The values in the table are not measured but calculated: lattice parameter a and density for 11 crystals of space group Pm-3m that contain carbon, obtained with LDA in CP2K.

| crystal | a (Å) | density (g/cm³) |
|---|---|---|
| CdNi3C | 3.78 | 9.3 |
| Zr3VC4 | 4.52 | 6.7 |
| MgNi3C | 3.74 | 6.8 |
| AlNi3C | 3.69 | 7.1 |
| MgCo3C | 3.70 | 7.0 |
| Sc3InC | 4.45 | 4.9 |
| Sc3ZnC | 4.41 | 4.1 |
| Sc3AlC | 4.42 | 3.3 |
| ZnCo3C | 3.66 | 8.6 |
| Ti4CN3 | 4.19 | 5.5 |
| La3AlC | 5.12 | 5.6 |

Here the lattice parameter a and the density tend to move in opposite directions. Not every pair follows this. Although Zr3VC4 has a larger lattice parameter a than Sc3ZnC (4.52 Å against 4.41 Å), its density is higher (6.7 g/cm³ against 4.1 g/cm³). Another exception is found when we compare La3AlC with Sc3AlC. The lattice parameter a of La3AlC is larger, 5.12 Å against 4.42 Å, but its density is higher: 5.6 g/cm³ for La3AlC and 3.3 g/cm³ for Sc3AlC. Look at CdNi3C (lattice parameter a 3.78 Å, density 9.3 g/cm³) and MgNi3C (lattice parameter a 3.74 Å, density 6.8 g/cm³): close in the one, clearly apart in the other.